## Net spin moment per atom and mean nearest-neighbour distance of films with (110) faces

Here are 9 films with (110) faces, and for each one we've got the net spin moment per atom and mean nearest-neighbour distance, computed with PBEsol using VASP.

```
crystal           crystal structure                     film  net moment per atom (μB)  mean nearest-neighbour distance (Å)
Co3Ni2Si10(110)                   –  10 Å, Ni at the surface                      0.04                               2.2946
Hf3V2Ni5Si5(110)                  –   10 Å, V at the surface                      0.13                               2.3593
GaFeCo2(110)                      –   8 Å, Ga at the surface                      1.27                               2.3773
VFe(110)                  CsCl type                   12.0 Å                      0.20                               2.4012
FeNi2Pt(110)                   Pmmm                    8.4 Å                      1.14                               2.4784
Fe2PdRu(110)                 P4/mmm                    4.2 Å                      1.82                               2.4897
CoW2(110)                         –  13 Å, Co at the surface                      0.32                               2.5202
Fe2PdPt(110)                   Pmmm                    8.7 Å                      1.66                               2.5946
TbSe(110)                 rock salt                    4.1 Å                      2.78                               2.7675
```

In most cases, a crystal with a larger net spin moment per atom also has a larger mean nearest-neighbour distance. It doesn't hold for GaFeCo2(110) compared with CoW2(110). Its net spin moment per atom is larger (1.27 μB against 0.32 μB), yet its mean nearest-neighbour distance, at 2.3773 Å, is smaller than that of CoW2(110), at 2.5202 Å.